Calculated values of formation energy, mean nearest-neighbour distance and effective hole mass follow for 7 crystals of space group Pm. Method: PBE. Program: VASP. The mean atomic mass is not a calculated result. It follows from the formula.

| crystal | formation energy (eV/atom) | mean atomic mass (u) | mean nearest-neighbour distance (Å) | hole mass (mₑ) |
|---|---|---|---|---|
| Sb4Te4SeS | -0.145 | 110.8 | 2.83 | 0.2 |
| Zn3CdO4 | -1.307 | 46.6 | 2.02 | 0.2 |
| Zn4TeSeS2 | -0.656 | 66.5 | 2.42 | 0.3 |
| Mn2ZnCdS4 | -0.615 | 52.0 | 2.41 | 0.4 |
| AlGaB2N4 | -0.673 | 21.8 | 1.65 | 0.8 |
| SrPbS2O6 | -1.752 | 45.5 | 1.77 | 1.6 |
| MgGeO2 | -1.787 | 32.2 | 1.96 | 2.4 |

- The mean nearest-neighbour distance ranges from 1.65 Å for AlGaB2N4 to 2.83 Å for Sb4Te4SeS.
- The trend is positive. Crystals whose mean nearest-neighbour distance is larger usually show a higher mean atomic mass.
- MgGeO2 and SrPbS2O6 go against this. MgGeO2 has the larger mean nearest-neighbour distance (1.96 Å against 1.77 Å), yet its mean atomic mass is lower: 32.2 u against 45.5 u.